The table lists the band gap and electron affinity of 12 films with (100) faces. All values come from calculations with PBE+D3(BJ) in SIESTA 5.4.2. Before these calculations, a relaxation with PBE fixed the crystal structures.

| crystal | crystal structure | film | band gap (eV) | electron affinity (eV) |
|---|---|---|---|---|
| K4I2O(100) | I4/mmm | 10.7 Å | 1.45 | 1.3 |
| Rb2S3(100) | Cmc2_1 | 11.3 Å | 1.41 | 2.6 |
| ZnSiN2(100) | Pna2_1 | 5.3 Å | 2.31 | 3.0 |
| Ga2TeS2(100) | I4_1md | 7.2 Å | 2.00 | 3.1 |
| ZnCd2Te3(100) | I-4m2 | 9.1 Å | 1.62 | 3.6 |
| ZnCd2Se3(100) | I-4m2 | 8.5 Å | 1.61 | 4.1 |
| InAlN2(100) | Pna2_1 | 11.5 Å | 0.96 | 4.1 |
| GaIn2As2N(100) | I-4m2 | 4.0 Å | 0.29 | 4.2 |
| B2Te5(100) | I4/m | 12.0 Å | 0.55 | 4.4 |
| CdSO4(100) | Pmn2_1 | 6.6 Å | 2.86 | 4.5 |
| SiGeO4(100) | P2_1 | 13.2 Å | 1.03 | 5.8 |
| GeO2(100) | rutile | 6.7 Å | 2.04 | 6.2 |

GeO2(100) shows the largest electron affinity in the table, at 6.2 eV, while K4I2O(100) shows the smallest electron affinity, at 1.3 eV. In these crystals, the band gap does not follow the electron affinity in any clear way.